This table contains shear modulus, volume per atom and elastic constant C12 of 13 crystals of space group Pm-3m. The values come from SevenNet-0 calculations run in SevenNet.

| crystal | shear modulus (GPa) | volume per atom (Å³) | C12 (GPa) |
|---|---|---|---|
| Hf3VC4 | 147 | 11.784 | 115.24 |
| Zr3VC4 | 144 | 12.347 | 111.45 |
| Sc3InN4 | 102 | 11.885 | 138.33 |
| V4N | 60 | 11.695 | 267.44 |
| Ta4N | 37 | 16.073 | 126.23 |
| Mn3PdN | 36 | 12.236 | 52.97 |
| Co3PbC | 35 | 11.895 | 126.23 |
| Eu3GaO | 27 | 24.473 | 37.29 |
| Ca3GeP | 23 | 31.186 | 13.75 |
| CoPd3Si8 | 20 | 15.550 | 113.21 |
| Ba3SiO | 15 | 32.572 | 28.63 |
| Ba3SiS | 13 | 40.703 | 2.43 |
| BaCa3O | 9 | 29.292 | 26.05 |

A higher elastic constant C12 mostly goes with a smaller volume per atom in this table. Ta4N and Mn3PdN do not follow this tendency. Ta4N has the higher elastic constant C12 (126.23 GPa against 52.97 GPa), but its volume per atom is larger (16.073 Å³ against 12.236 Å³). Of the crystals listed, 3 contain vanadium. Their mean elastic constant C12 is 164.71 GPa, against 66.51 GPa for the others. Of all entries, V4N shows the highest elastic constant C12 (267.44 GPa) and Ba3SiS the lowest (2.43 GPa).